Table of calculated density, transverse speed of sound and longitudinal speed of sound: crystals of three elements

This table gives calculated values, not measured ones: the density, transverse speed of sound and longitudinal speed of sound of 11 crystals of three elements, obtained with PET-OMat-S in UPET 0.3.1. We take the mean atomic mass from the formula, not from the calculations.

```
crystal      structure  density (g/cm³)  transverse speed of sound (km/s)  longitudinal speed of sound (km/s)  mean atomic mass (u)
HfGaAu    half-Heusler           12.028                               2.0                               3.967                 148.4
MnPbS2            C2/m            6.196                               2.1                               3.962                  81.6
CuInS2           P-4m2            4.632                               2.3                               4.625                  60.6
LaMn4Zn8        I4/mmm            7.503                               2.4                               3.318                  67.8
HfZn2Ga         P4/mmm            9.553                               2.4                               4.295                  94.7
TiNi2W          P4/mmm           10.885                               2.5                               5.113                  87.3
Zn2Re2O7         Fd-3m            7.792                               2.9                               5.501                  55.9
Si5Ge6Sn          P3m1            4.157                               3.2                               5.427                  57.9
Zr3CN2            C2/m            6.979                               4.6                               7.894                  52.3
Sc4InN5           R-3m            5.121                               4.9                               8.295                  36.5
NbCrC2           P-6m2            7.022                               5.2                               8.771                  42.2
```

Where the transverse speed of sound is higher, the longitudinal speed of sound is mostly higher too. The tendency does not hold between LaMn4Zn8 and HfGaAu: the transverse speed of sound is 2.4 km/s for LaMn4Zn8 and 2.0 km/s for HfGaAu, but the longitudinal speed of sound is 3.318 km/s for LaMn4Zn8 and 3.967 km/s for HfGaAu, so LaMn4Zn8 has the lower longitudinal speed of sound. The transverse speed of sound ranges from 2.0 km/s for HfGaAu to 5.2 km/s for NbCrC2.